Calculations with PBEsol in GPAW supply the shear modulus, band gap and volume per atom of 9 crystals of 5 elements, and these values make up the table below.

```
crystal	structure	shear modulus (GPa)	band gap (eV)	volume per atom (Å³)
ZrHfTiSiO8	Imm2	102	2.24	10.84
ZnBeGaCuS4	I-4	41	1.86	17.54
SnPbSb2Cl2O4	Amm2	27	1.57	17.96
Be2SiGeAs3P	P1	58	0.53	18.68
CdCu2SiSe2S2	Fmm2	27	0.71	20.32
ZnInCdCuS4	I-4	26	0.52	21.26
Cu2HgSiTe3S	Cm	24	0.00	25.03
CaMgInAgSe4	I-4	8	1.18	28.59
AlCdAgHgTe4	I-4	16	0.53	31.93
```

Of the crystals in the table, ZrHfTiSiO8 has the highest shear modulus, at 102 GPa, and CaMgInAgSe4 the lowest, at 8 GPa. On the whole, crystals with a larger volume per atom have a lower shear modulus. Consider, as a counterexample, Be2SiGeAs3P and ZnBeGaCuS4. The volume per atom is 18.68 Å³ for Be2SiGeAs3P and 17.54 Å³ for ZnBeGaCuS4, whereas the shear modulus is 58 GPa and 41 GPa, so the shear modulus of Be2SiGeAs3P is higher despite its larger volume per atom. For the 4 crystals that contain silicon, the mean shear modulus amounts to 53 GPa, compared with 24 GPa for the remainder of the table.